Calculated band gap and effective electron mass for crystals that contain indium

I calculated the band gap and effective electron mass of 6 crystals that contain indium with r2SCAN, using VASP, and the table lists the results. Of the quantities listed, only the mean atomic mass is not a calculated value, because it is given by the formula.

| crystal | mean atomic mass (u) | band gap (eV) | electron mass (mₑ) |
|---|---|---|---|
| AlIn5As6 (Pmm2) | 87.55 | 0.397 | 0.03 |
| Ga2In4As3P3 (P1) | 76.37 | 0.663 | 0.05 |
| Sc4In3N7 (C2/m) | 44.45 | 1.295 | 0.54 |
| ScGa2In3N6 (C2/m) | 51.08 | 1.493 | 0.16 |
| Zn4AlInO7 (P6_3/mmc) | 39.64 | 1.768 | 0.26 |
| ScInN2 (P2/m) | 46.95 | 1.968 | 0.48 |

The largest band gap in the table belongs to ScInN2 (1.968 eV), the smallest to AlIn5As6 (0.397 eV). Where one crystal has a larger band gap than another, its mean atomic mass is usually lower. The mean atomic mass of ScGa2In3N6 is higher than that of Sc4In3N7 (51.08 u against 44.45 u), even though ScGa2In3N6 has the larger band gap (1.493 eV against 1.295 eV).

I cannot tell from these calculations whether every one of these crystals can be made. Some are known only on paper.